In a series of Quantum ESPRESSO calculations with AM05, the band gaps were determined for 10 crystals that contain indium, and the table summarizes the outcome. The structures used here were not relaxed in the present calculations but had previously been relaxed with PBEsol. The column giving the mean atomic mass is determined by the formula of each crystal rather than by the calculations.

```
crystal,structure,mean atomic mass (u),band gap (eV)
ScInO3,P6_3/mmc,41.6,2.4
AlInO3,P6_3/mmc,38.0,2.3
AlGaIn2O6,P-6m2,42.2,1.8
AlIn3O6,R3,46.7,1.7
Al3InCd2O8,Cm,39.2,1.2
ScInCu2O4,P-3m1,43.9,0.7
In3AsP2,Cm,80.2,0.2
GaIn6Sb2As5,R3m,98.3,0.0
Ga3InAs4,Cm,78.0,0.0
GaInSbAs,Pmm2,95.3,0.0
```

Averaged over the 6 crystals that contain oxygen, the band gap comes to 1.7 eV, compared with 0.1 eV for the others. The band gap and the mean atomic mass broadly move in opposite directions, so that crystals whose band gap is larger usually have a lower mean atomic mass. An exception to the trend appears when AlGaIn2O6 is compared with Al3InCd2O8. The band gap of AlGaIn2O6, 1.8 eV, is larger than that of Al3InCd2O8, 1.2 eV, and still its mean atomic mass is higher, 42.2 u against 39.2 u.